## Results for point defects in crystals that contain germanium: maximum shift of a host atom and outward shift of the neighbours

This table holds calculated maximum shift of a host atom and outward shift of the neighbours for 13 point defects in crystals that contain germanium. The calculations used MACE-MPA-0 and were run in MACE.

```
crystal     crystal structure                                                             defect  max. shift of a host atom (Å)  mean outward shift of neighbours (Å)
GePb              zinc blende                                       Pb vacancy, cell of 31 atoms                          2.903                                −0.894
Si3Ge4Sn                   Cm                                       Sn vacancy, cell of 31 atoms                          0.552                                −0.389
SiGe4                    R-3m                         Ge vacancy (site 2 of 4), cell of 29 atoms                          0.442                                −0.341
Si14GeC                 P-4m2                         Si vacancy (site 3 of 4), cell of 31 atoms                          0.434                                −0.287
SiGeSn2O8                Pmmm                  Ge-on-Sn antisite (site 2 of 2), cell of 24 atoms                          0.117                                −0.094
GeSnSb4Te8                P-1                  Sb-on-Te antisite (site 1 of 4), cell of 28 atoms                          0.094                                −0.072
Pt2SiGe                Pmc2_1                                Si-on-Ge antisite, cell of 32 atoms                          0.108                                −0.056
Co2Ni2SiGe                 Pm   Ni vacancy (next to 5 Co, 3 Ge, 3 Ni and 2 Si), cell of 23 atoms                          0.142                                −0.022
Ti2Si3Ge                 C222  Ge-on-Si antisite (next to 3 Ge, 6 Si and 5 Ti), cell of 24 atoms                          0.059                                 0.014
Ge2SiN4                 I-42d                                       Ge vacancy, cell of 27 atoms                          0.708                                 0.135
Si2GeSnO8                Imm2                         Si vacancy (site 1 of 2), cell of 35 atoms                          0.318                                 0.153
CrGeTe3                     –                         Te-on-Cr antisite, sheet, cell of 30 atoms                          0.266                                 0.265
Ge3Sn3N8                  P-6                                       Ge vacancy, cell of 27 atoms                          1.180                                 0.537
```

We find no clear trend of the maximum shift of a host atom with the outward shift of the neighbours in this set. Splitting the table, the 9 crystals that contain silicon average 0.320 Å in maximum shift of a host atom. The others average 1.111 Å. The Pb vacancy in GePb has the largest maximum shift of a host atom in the table, at 2.903 Å. The Ge-on-Si antisite in Ti2Si3Ge has the smallest, at 0.059 Å.